Crystals that contain chlorine compared by mean nearest-neighbour distance and formation energy

Using VASP with r2SCAN+D4, we calculated the mean nearest-neighbour distance and formation energy of 13 crystals that contain chlorine. Here are the numbers. Unlike the other columns, the mean atomic mass is simply worked out from the formula.

\begin{tabular}{lrrr}
\hline
crystal & mean nearest-neighbour distance (Å) & mean atomic mass (u) & formation energy (eV/atom) \\
\hline
Zn2NCl (P3m1) & 2.0404 & 45.1 & -0.4632 \\
LiCl (rock salt) & 2.5423 & 21.2 & -2.1249 \\
Bi4Se3SCl4 (Pm) & 2.7884 & 103.9 & -0.8076 \\
K4Br3Cl (Im-3m) & 3.3864 & 53.9 & -2.0944 \\
TeCl2 (rutile) & 2.6296 & 66.2 & -0.3702 \\
LiCl (zinc blende) & 2.3569 & 21.2 & -2.1115 \\
Cu2ICl (P4mm) & 2.4593 & 72.4 & -0.4171 \\
K4ICl3 (Pm-3m) & 3.2621 & 48.7 & -2.1070 \\
Bi2SeSCl2 (Pmc2\_1) & 2.7620 & 100.0 & -0.8158 \\
Au2ICl (P4mm) & 2.8195 & 139.1 & -0.0234 \\
Ag2ICl (P4mm) & 2.7182 & 94.5 & -0.5070 \\
LiCl (CsCl type) & 2.8163 & 21.2 & -1.8114 \\
K4BrCl3 (Im-3m) & 3.2984 & 42.8 & -2.1646 \\
\hline
\end{tabular}

For the formation energy, the range runs from -2.1646 eV/atom for K4BrCl3 up to -0.0234 eV/atom for Au2ICl. There is a tendency for a higher mean atomic mass to come with a higher formation energy, with some exceptions. For Bi4Se3SCl4 against TeCl2 it works the other way: the higher mean atomic mass belongs to Bi4Se3SCl4 (103.9 u against 66.2 u), but the formation energy of Bi4Se3SCl4 is lower (-0.8076 eV/atom against -0.3702 eV/atom).